Mean nearest-neighbour distance, density and band gap of crystals that contain potassium

Below you'll find 14 crystals that contain potassium with their mean nearest-neighbour distance, density and band gap. These are calculated values. The method was MS2, run in VASP 6.6.1. Unlike the other columns, the mean atomic mass is fixed by the formula.

| crystal | structure | mean nearest-neighbour distance (Å) | density (g/cm³) | band gap (eV) | mean atomic mass (u) |
|---|---|---|---|---|---|
| K2NaSb | P6_3mc | 3.299 | 2.4 | 0.655 | 56 |
| K3Sb | P6_3/mmc | 3.542 | 2.3 | 0.727 | 60 |
| CsK3Au4 | Im-3m | 3.485 | 6.6 | 0.000 | 130 |
| KTlBr2 | P-3m1 | 3.316 | 4.6 | 3.577 | 101 |
| Cs3KAu4 | Im-3m | 3.630 | 6.9 | 0.262 | 153 |
| K2Y2S3O | Pm | 2.645 | 3.2 | 2.724 | 46 |
| K5NaSb2 | P3m1 | 3.404 | 2.3 | 0.661 | 58 |
| KCl | rock salt | 3.153 | 2.0 | 5.806 | 37 |
| KNbO3 | Amm2 | 2.102 | 4.5 | 2.048 | 36 |
| CsKAu2 | P4/mmm | 3.562 | 6.8 | 0.000 | 141 |
| K2ScBO4 | F-43m | 1.981 | 2.7 | 3.278 | 25 |
| KNbO3 | cubic perovskite | 2.183 | 4.6 | 1.664 | 36 |
| KO | P4_2/mnm | 2.070 | 2.2 | 2.477 | 28 |
| RbKCl2 | P4/mmm | 3.241 | 2.4 | 5.611 | 49 |

Cs3KAu4 has the largest mean nearest-neighbour distance in the table, at 3.630 Å. K2ScBO4 has the smallest, at 1.981 Å. Crystals with a higher mean atomic mass mostly have a larger mean nearest-neighbour distance as well. It is a tendency, not a strict rule. CsK3Au4 and K3Sb go against this. CsK3Au4 has the higher mean atomic mass, 130 u against 60 u. Yet its mean nearest-neighbour distance is smaller, 3.485 Å against 3.542 Å.